### Crystals that contain tellurium: bulk modulus and elastic constant C33

The table below lists the bulk modulus and elastic constant C33 of 15 crystals that contain tellurium, all calculated with SevenNet-0+D3(BJ) in SevenNet 0.13.0.

| crystal | bulk modulus (GPa) | C33 (GPa) |
|---|---|---|
| InTe (R3m) | 22.58 | 33.01 |
| GaInTe2 (P-6m2) | 25.25 | 36.10 |
| Al4TeSeS2 (P3m1) | 25.58 | 45.52 |
| Al4TeSe2S (P3m1) | 30.76 | 45.66 |
| Al4Te2SeS (P3m1) | 33.63 | 41.01 |
| Sb2Te2S (R3m) | 34.33 | 34.29 |
| MgTe (wurtzite) | 35.01 | 57.81 |
| InCdBiTe (R3m) | 38.99 | 57.55 |
| SbAsTe2S (R3m) | 39.17 | 42.84 |
| Sb2TeSe (P3m1) | 41.96 | 43.46 |
| Hg4TeSe3 (P3m1) | 44.89 | 62.73 |
| Mg2Cd2TeSe3 (P3m1) | 46.63 | 74.72 |
| MoTeSe (R3m) | 53.06 | 65.75 |
| MoTeSe (P-6m2) | 62.55 | 76.29 |
| WMoTe2Se2 (P-6m2) | 63.07 | 79.26 |

The elastic constant C33 ranges from 33.01 GPa for InTe up to 79.26 GPa for WMoTe2Se2. As a general trend, a crystal with a higher elastic constant C33 tends to have a higher bulk modulus too. The trend does not hold for Al4TeSeS2 and Sb2Te2S. Although the elastic constant C33 of Al4TeSeS2 is higher (45.52 GPa against 34.29 GPa), its bulk modulus of 25.58 GPa is lower than the 34.33 GPa of Sb2Te2S. A further exception is Al4TeSe2S, which has a higher elastic constant C33 than SbAsTe2S (45.66 GPa compared with 42.84 GPa) but a lower bulk modulus (30.76 GPa compared with 39.17 GPa). The 3 crystals that contain molybdenum have a mean elastic constant C33 of 73.77 GPa, the others a mean of 47.89 GPa.